### Computed densities of states near the Fermi level for a set of crystals of space group Cm

The table below lists the densities of states near the Fermi level of 7 crystals of space group Cm, calculated with SCAN in VASP. All structures were first relaxed with PBEsol and then used unchanged in the calculations. Note on the mean atomic mass: it follows from the composition and is not an output of the calculations.

| crystal | DOS within 0.2 eV of the Fermi level (states/eV per atom) | mean atomic mass (u) |
|---|---|---|
| In3AgSn | 0.385 | 114.2 |
| Cs4Sb3Br3 | 0.539 | 113.7 |
| InSbTe2S | 0.440 | 104.8 |
| K4Sb3Br3 | 0.339 | 76.1 |
| Ga3InSb2N2 | 0.254 | 74.4 |
| Zn4Al5Au | 0.313 | 59.3 |
| Al5Cu4Au | 0.210 | 58.6 |

The density of states near the Fermi level and the mean atomic mass broadly move together: crystals with a higher density of states near the Fermi level mostly show a higher mean atomic mass. Compare Cs4Sb3Br3 with In3AgSn: the former has the higher density of states near the Fermi level, at 0.539 states/eV per atom against 0.385 states/eV per atom, but its mean atomic mass of 113.7 u is lower than the 114.2 u of In3AgSn.